# Calculated distance to the site's neighbours and change in volume per atom of arsenic-doped crystals that contain sulfur

For 8 arsenic-doped crystals that contain sulfur, the distance to the site's neighbours and change in volume per atom were calculated with PET-MAD-S 1.6+D3(BJ) in UPET. The values are collected in the following table.

| crystal | crystal structure | defect | mean distance to neighbours (Å) | change in volume (%) |
|---|---|---|---|---|
| W2TeS3 | P3m1 | As-doped, cell of 24 atoms | 2.551 | 0.4 |
| MoS2 | P6_3/mmc | As-doped, cell of 24 atoms | 2.552 | 0.7 |
| Mo4Se5S3 | P3m1 | As-doped, cell of 36 atoms | 2.559 | 0.3 |
| WMoSe2S2 | P3m1 | As-doped, cell of 24 atoms | 2.538 | 0.6 |
| Zn2SeS | R3m | As-doped, cell of 28 atoms | 2.352 | 0.1 |
| Mo2TeS3 | P-6m2 | As-doped, cell of 36 atoms | 2.513 | -0.6 |
| WMo3S8 | Pmm2 | As-doped, cell of 24 atoms | 2.549 | 0.7 |
| CuInS2 | I-42d | As-doped, cell of 32 atoms | 2.442 | 0.8 |

Within this set, the change in volume per atom does not follow the distance to the site's neighbours in any clear way. The largest distance to the site's neighbours in the table belongs to As-doped Mo4Se5S3 (2.559 Å), the smallest to As-doped Zn2SeS (2.352 Å). The mean distance to the site's neighbours is 2.542 Å among the 5 crystals that contain molybdenum and 2.448 Å among the others.